### Crystals that contain oxygen: density, formation energy and mean nearest-neighbour distance

Below you will find 13 crystals that contain oxygen. Their density, formation energy and mean nearest-neighbour distance were computed with MACE-MPA-0 in MACE. We list the mean atomic mass for reference. It is obtained from the formula alone.

| crystal | structure | density (g/cm³) | formation energy (eV/atom) | mean atomic mass (u) | mean nearest-neighbour distance (Å) |
|---|---|---|---|---|---|
| AlGaO3 | Cm | 4.7 | −2.574 | 28.94 | 1.841 |
| Mg4GeSnO8 | P3m1 | 4.1 | −2.320 | 29.75 | 1.928 |
| MgNbO3 | cubic perovskite | 4.2 | −2.211 | 33.04 | 2.173 |
| TiGeO3 | Amm2 | 4.5 | −2.305 | 33.70 | 1.858 |
| SnSiO4 | P-3m1 | 2.6 | −2.008 | 35.13 | 1.745 |
| SrCaZrTiO6 | P4_2/m | 4.6 | −3.309 | 36.28 | 2.106 |
| NaNbO2 | R-3m | 5.4 | −2.144 | 36.97 | 2.226 |
| Mg2Zn2CdO5 | R3m | 4.7 | −1.933 | 37.18 | 2.011 |
| Zn5CdO6 | R3 | 5.7 | −1.489 | 44.61 | 2.018 |
| GeSn3O8 | P2 | 6.6 | −1.775 | 46.40 | 1.984 |
| CaSn2PbO6 | Pmm2 | 6.9 | −1.900 | 58.07 | 2.133 |
| Ba3Hf2TiO9 | P-3m1 | 7.5 | −3.421 | 64.06 | 2.221 |
| Au8SO3 | P-42m | 11.8 | −0.030 | 137.98 | 2.096 |

Au8SO3 comes out on top in density, at 11.8 g/cm³, while SnSiO4 sits at the bottom with 2.6 g/cm³. On the whole, a higher density goes with a higher mean atomic mass in this table. Expect some exceptions. An example that breaks the pattern: AlGaO3 (density 4.7 g/cm³, mean atomic mass 28.94 u) and SnSiO4 (density 2.6 g/cm³, mean atomic mass 35.13 u). Although the density of AlGaO3 is higher, its mean atomic mass is lower. Although SnSiO4 has the heavier atoms, it is the less dense of the two. Its volume per atom of 22.27 Å³, against 10.28 Å³ for AlGaO3, more than makes up for the extra mass.